# Poisson's ratio, maximum zone-centre phonon frequency without LO shift and minimum optical phonon frequency for crystals of space group Pnma

We calculated Poisson's ratio, maximum zone-centre phonon frequency without LO shift and minimum optical phonon frequency for 18 crystals of space group Pnma. The method was PET-OMAD-S. The program was UPET. The results are listed below.

| crystal | Poisson's ratio | max. phonon at Γ, no LO shift (cm⁻¹) | min. optical phonon at Γ (cm⁻¹) |
|---|---|---|---|
| TiO2 | 0.198 | 843.5 | 49.73 |
| CoB | 0.281 | 716.7 | 209.38 |
| TiSi | 0.227 | 457.3 | 171.52 |
| TiCoSi | 0.275 | 449.7 | 126.70 |
| HfFeSi | 0.289 | 422.9 | 101.88 |
| TiPdSi | 0.284 | 404.9 | 108.78 |
| HfRuSi | 0.296 | 402.4 | 88.33 |
| ZrNiSi | 0.253 | 400.5 | 125.35 |
| HfNiSi | 0.255 | 397.7 | 108.84 |
| ZrMoSi | 0.241 | 394.4 | 134.41 |
| HfPtSi | 0.287 | 381.2 | 79.47 |
| ScPdSi | 0.288 | 359.1 | 101.64 |
| LuPtSi | 0.327 | 327.5 | 70.97 |
| Sr2Si | 0.205 | 247.7 | 64.54 |
| Sc2PbTe4 | 0.285 | 242.9 | 22.47 |
| PbCl2 | 0.334 | 214.7 | 23.17 |
| LaGe | 0.312 | 159.0 | 69.12 |
| PbBr2 | 0.362 | 141.2 | 14.51 |

The maximum zone-centre phonon frequency without LO shift ranges from 141.2 cm⁻¹ for PbBr2 to 843.5 cm⁻¹ for TiO2. Crystals with a higher maximum zone-centre phonon frequency without LO shift mostly have a higher minimum optical phonon frequency as well. Compare TiO2 with ZrMoSi. The maximum zone-centre phonon frequency without LO shift of TiO2, 843.5 cm⁻¹, is higher than the 394.4 cm⁻¹ of ZrMoSi. The minimum optical phonon frequency of TiO2, 49.73 cm⁻¹, is lower than the 134.41 cm⁻¹ of ZrMoSi. This goes against the tendency. The mean maximum zone-centre phonon frequency without LO shift is 199.6 cm⁻¹ for the 3 crystals that contain lead. For the remaining crystals it is 424.3 cm⁻¹.